**A table of density and band gap for crystals of space group C2/m**

The density and band gap given below for 8 crystals of space group C2/m come from calculations with rev-vdW-DF2 in Quantum ESPRESSO 7.5.

| crystal | density (g/cm³) | band gap (eV) |
|---|---|---|
| CoPS3 | 3.562 | 0.00 |
| PtSbSe3 | 7.964 | 0.00 |
| As2Se3 | 5.353 | 0.52 |
| ZrHf4S10 | 5.613 | 0.85 |
| InBr3 | 4.656 | 2.24 |
| Zn3Bi2S2Cl8 | 4.443 | 2.62 |
| Cd3Bi2S2Cl8 | 4.626 | 2.65 |
| Hg3Bi2S2Cl8 | 5.616 | 2.84 |

At one end of the range sits PtSbSe3, whose density is 7.964 g/cm³, and at the other end sits CoPS3, with 3.562 g/cm³. Within this table, the band gap and the density show no clear relation to each other. The mean density is 4.772 g/cm³ among the 5 crystals that contain sulfur and 5.991 g/cm³ among those that do not. Some of these crystals exist only on paper, and calculations like these do not show which of them can be made.